For each of 8 crystals that contain strontium, the table shows the density, minimum optical phonon frequency, elastic constant C33 and band gap. These are calculated values (WC, SIESTA 5.4.2).

```
crystal     structure  density (g/cm³)  min. optical phonon at Γ (cm⁻¹)  C33 (GPa)  band gap (eV)
Sr2NbPbO6      P4/mmm             6.38                          -201.39        243           0.00
Sr2ZrPbO6      P4/mmm             6.41                          -180.68        287           1.44
SrCaPI         P4/mmm             3.93                           -34.01        130           0.00
Sr3ZrTi2O9      P-3m1             5.23                            32.10        303           2.14
SrCaPBr        P4/mmm             3.57                            68.95        148           0.00
Sr2AsBr          R-3m             4.27                            69.87         43           1.42
SrGaCuP2        I-4m2             4.98                            72.80        115           0.00
SrSi2       CdI2 type             3.45                           155.59         69           0.00
```

Sr3ZrTi2O9 has the highest elastic constant C33 in the table, at 303 GPa. Sr2AsBr has the lowest elastic constant C33, at 43 GPa. As a rule, a higher elastic constant C33 comes with a lower minimum optical phonon frequency here, with some exceptions. Sr3ZrTi2O9 and Sr2NbPbO6 run the other way. The elastic constant C33 of Sr3ZrTi2O9, at 303 GPa, is higher than the 243 GPa of Sr2NbPbO6, yet the minimum optical phonon frequency of Sr3ZrTi2O9 is higher, at 32.10 cm⁻¹ against -201.39 cm⁻¹. Crystals that contain oxygen (3 of them) average 278 GPa in elastic constant C33, against 101 GPa for the remainder. Expect WC band gaps to be on the small side compared with measured values. Some frequencies here may be negative. Those are imaginary, and they mean the structure does not hold in this form.